## Sheets that contain silicon and their calculated mean nearest-neighbour distance and band gap

The table below lists the mean nearest-neighbour distance and band gap of 8 sheets that contain silicon, calculated with PBE in Quantum ESPRESSO.

| crystal | mean nearest-neighbour distance (Å) | band gap (eV) |
|---|---|---|
| CrSiS3 | 2.223 | 0.995 |
| Cr2Si2Te5S | 2.433 | 0.651 |
| CrSiTeS2 | 2.295 | 0.954 |
| Cr2Si2TeS5 | 2.255 | 1.003 |
| SiPS3 | 2.133 | 1.468 |
| BeSiSeC | 1.949 | 0.756 |
| CrSiTe3 | 2.544 | 0.563 |
| BeSiCS | 1.900 | 0.430 |

Within this set, the band gap does not vary in any consistent way with the mean nearest-neighbour distance.